Calculated change in volume per atom, distance to the site's neighbours and substitution energy of 10 point defects in crystals that contain scandium (SevenNet-0, SevenNet 0.13.0).

| crystal | crystal structure | defect | change in volume (%) | mean distance to neighbours (Å) | substitution energy (eV) |
|---|---|---|---|---|---|
| ScNi2 | cubic Laves | Ti-doped, cell of 24 atoms | -0.937 | 2.85 | 0.3 |
| ScAl2 | cubic Laves | Hf-doped, cell of 24 atoms | -0.860 | 3.16 | 0.1 |
| LiSc2Pt | Heusler | Ti-doped, cell of 32 atoms | -0.852 | 2.76 | 0.4 |
| Sc6InCd | P-6m2 | Al-doped, cell of 48 atoms | -0.570 | 3.18 | 0.2 |
| ScPd3 | Cu3Au type | Si-doped, cell of 32 atoms | -0.504 | 2.78 | 0.0 |
| Sc2InN3 | I4/mmm | O-doped, cell of 30 atoms | -0.176 | 2.32 | -2.4 |
| Sc2PCl3 | P4/mmm | Hf-doped, cell of 24 atoms | -0.068 | 2.53 | 1.2 |
| Sc2AlGaIn2N6 | Pmm2 | Cd-doped, cell of 24 atoms | 0.501 | 2.38 | 0.5 |
| ScGaN2 | P3m1 | Sn-doped, cell of 36 atoms | 1.243 | 2.11 | 0.8 |
| Sc5AlN6 | C2/m | Se-doped, cell of 24 atoms | 6.478 | 2.47 | 3.0 |

At 6.478 %, the change in volume per atom of Se-doped Sc5AlN6 is the largest change in volume per atom in the table. At -0.937 %, that of Ti-doped ScNi2 is the smallest change in volume per atom. A larger change in volume per atom tends to go with a smaller distance to the site's neighbours, with some exceptions. Compared with Ti-doped ScNi2, Al-doped Sc6InCd has the larger change in volume per atom (-0.570 % against -0.937 %), yet its distance to the site's neighbours of 3.18 Å is larger than the 2.85 Å of Ti-doped ScNi2.

The defects are neutral, and their energies refer to atoms exchanged with the pure elements.